### Table of elastic constant C44 and elastic constant C11 for crystals that contain nitrogen

Calculations with PET-MAD-S 1.6 in UPET gave the elastic constant C44 and elastic constant C11 of 11 crystals that contain nitrogen, which the table reports.

| crystal | structure | C44 (GPa) | C11 (GPa) |
|---|---|---|---|
| MgGePb2N4 | I-4 | 43 | 184 |
| HfBN2Cl | I-4m2 | 12 | 156 |
| TaNbN2 | P-3m1 | 183 | 502 |
| ScAlIn4N6 | P3m1 | 50 | 230 |
| TiNb4C2N3 | R-3m | 158 | 400 |
| ZrVCN | P4/mmm | 125 | 414 |
| TaNb6N7 | R-3m | 147 | 348 |
| Ba2VSbN4 | P4mm | 34 | 167 |
| Nb4C3N | Pm-3m | 74 | 528 |
| ZrNb2CN2 | I4/mmm | 100 | 378 |
| ScAl4InN6 | P3m1 | 68 | 308 |

As a tendency, the crystals with the higher elastic constants C11 also have the higher elastic constants C44. Nb4C3N and TiNb4C2N3 depart from this tendency. The elastic constant C11 of Nb4C3N is higher (528 GPa against 400 GPa), but its elastic constant C44 is lower (74 GPa against 158 GPa). For the 5 crystals that contain niobium, the mean elastic constant C44 is 132 GPa. The remaining entries average 55 GPa.